This file covers 12 crystals that contain scandium. Their band gaps are results of calculations with G0W0@PBE in VASP, not measured values. Structural relaxation was carried out separately, with r2SCAN, before the properties were computed. The mean atomic mass is not a calculated result. It follows directly from the chemical formula.

```
crystal          band gap (eV)  mean atomic mass (u)
YSc2InO6 (R3)            5.170                  39.0
ScAl3N4 (Pm-3m)          3.549                  22.7
YScGa2N4 (P4mm)          1.341                  41.2
Sc3GaO6 (R3)             6.457                  30.1
ScAlGa2N4 (Pm)           3.900                  33.4
YScIn2N4 (P4mm)          1.350                  52.4
LaYScAlO6 (R3)           6.274                  39.6
ScAlO3 (I4/mcm)          4.843                  24.0
Sc3InN4 (Pm-3m)          1.008                  38.2
LaYSc2O6 (Cm)            4.875                  41.4
ScAlN2 (R-3m)            1.956                  25.0
YScAl2N4 (P4mm)          1.018                  30.5
```

The values of the mean atomic mass and of the band gap appear unrelated across these crystals. Along the series YScAl2N4 1.018 eV, YScGa2N4 1.341 eV, YScIn2N4 1.350 eV, in which one element is replaced by the next one down its group, the band gap increases at each step. The mean band gap is 5.524 eV for the 5 crystals that contain oxygen and 2.017 eV for the rest of the table.

The data set includes crystals that exist only on paper. Whether each of them can be made is not something these calculations reveal.